### Density, band gap, maximum atomic spin moment and volume per atom across crystals that contain cobalt

Using VASP 6.6.1 with PBEsol+U, we calculated the density, band gap, maximum atomic spin moment and volume per atom of 7 crystals that contain cobalt. The table summarises these values.

```
crystal,structure,density (g/cm³),band gap (eV),max. spin moment of an atom (μB),volume per atom (Å³)
CoO,R-3m,7.012,0.000,2.623,8.872
CdCoF4,Cmmm,5.132,1.960,2.786,13.339
CoPtF6,R-3,6.210,2.100,2.790,12.300
CaCoF4,Cmmm,3.609,2.988,2.791,13.420
MgCoF4,Cmmm,3.938,3.017,2.789,11.190
ZnCoF4,Cmmm,4.944,3.025,2.785,11.213
Be3CoO4,I-42m,3.915,3.295,2.705,7.950
```

Crystals with a larger maximum atomic spin moment mostly have a larger volume per atom as well, although this is a tendency rather than a strict rule. An exception appears with CoPtF6 and CdCoF4. The volume per atom of CoPtF6 is smaller (12.300 Å³, against 13.339 Å³ for CdCoF4), even though CoPtF6 has the larger maximum atomic spin moment (2.790 μB, against 2.786 μB).